### Maximum shift of a host atom and outward shift of the neighbours of point defects in crystals that contain silicon

This table contains 14 point defects in crystals that contain silicon. Their maximum shift of a host atom and outward shift of the neighbours were not taken from experiment but calculated with PBEsol in VASP.

```
crystal	crystal structure	defect	max. shift of a host atom (Å)	mean outward shift of neighbours (Å)
Si3N4	P31c	Si-on-N antisite (site 4 of 4), cell of 28 atoms	0.28	0.214
Si3Ge3N8	R-3m	Si vacancy, cell of 27 atoms	0.27	0.161
SnSiO4	Cmmm	O vacancy (next to 2 Si), +1.5% biaxial strain in the (001) plane, cell of 23 atoms	0.85	0.158
Si2GeSnC2	P3m1	Sn-on-Ge antisite, cell of 24 atoms	0.15	0.133
NbSi3C4	R3m	Nb-on-Si antisite (site 1 of 3), cell of 32 atoms	0.21	0.127
TiIrSi2	P2_1/m	Ti-on-Si antisite (6-fold site), cell of 32 atoms	0.13	0.083
HfSiC2	P3m1	C vacancy (site 2 of 6), cell of 35 atoms	0.20	0.041
MgCuSi	P-62m	Cu-on-Si antisite (next to 6 Cu and 3 Mg), cell of 27 atoms	0.10	0.008
Ni3Si	Cu3Au type	Si-on-Ni antisite, cell of 32 atoms	0.12	0.000
TiSiC2	P3m1	C vacancy (next to 3 Si and 1 Ti), −1.5% biaxial strain in the (0001) plane, cell of 31 atoms	0.20	-0.013
SiGeSn2O8	P2/m	Si-on-Ge antisite, cell of 48 atoms	0.09	-0.080
SiO2	P1	Si vacancy (site 3 of 4), cell of 23 atoms	0.80	-0.093
Mg2SiSnN4	Ama2	Si-on-Sn antisite, cell of 32 atoms	0.30	-0.265
HfCoSi	Imm2	Hf vacancy, −0.75% biaxial strain in the (110) plane, cell of 23 atoms	0.99	-0.967
```

Among the listed crystals, the maximum shift of a host atom of the Hf vacancy in HfCoSi is largest and that of the Si-on-Ge antisite in SiGeSn2O8 is smallest, with 0.99 Å and 0.09 Å respectively. The outward shift of the neighbours and the maximum shift of a host atom appear to be unrelated for the crystals listed here.